## Table of crystals of space group I4/mmm with minimum optical phonon frequency, elastic constant C13 and longitudinal speed of sound

This table covers 12 crystals of space group I4/mmm. It shows the minimum optical phonon frequency, elastic constant C13 and longitudinal speed of sound of each. The values were computed with SevenNet-l3i5, using SevenNet.

```
crystal   min. optical phonon at Γ (cm⁻¹)  C13 (GPa)  longitudinal speed of sound (km/s)
Zr4TaC5                                93     103.90                               7.516
SnPb4Se5                              -57      16.64                               3.143
Hf2TiN2O                               98     156.90                               5.636
PtRhRu2                               104     229.85                               5.284
AlIr7                                  82     287.73                               4.972
HfTa2C3                               103     123.94                               6.072
CoCu2                                 152     161.89                               5.390
PtRhIr2                                96     253.58                               4.729
Ca5Se4O                              -166      23.74                               4.903
Sr2SiO4                               136      95.30                               6.634
Cs2AuF4                                40      21.06                               2.587
Sr4Sb2O                               -76      23.76                               3.656
```

The highest longitudinal speed of sound belongs to Zr4TaC5, with 7.516 km/s. The lowest belongs to Cs2AuF4, with 2.587 km/s. Crystals with a higher longitudinal speed of sound mostly have a higher minimum optical phonon frequency as well. This is a tendency, not a strict rule. Zr4TaC5 and PtRhRu2 go against this tendency. Zr4TaC5 has the higher longitudinal speed of sound, 7.516 km/s against 5.284 km/s. Yet its minimum optical phonon frequency is lower, 93 cm⁻¹ against 104 cm⁻¹. AlIr7 and Ca5Se4O have nearly the same longitudinal speed of sound, 4.972 km/s and 4.903 km/s. Their minimum optical phonon frequency differs clearly, 82 cm⁻¹ against -166 cm⁻¹.

A negative value in this table stands for an imaginary phonon frequency. An imaginary frequency means that the structure is not stable in this form.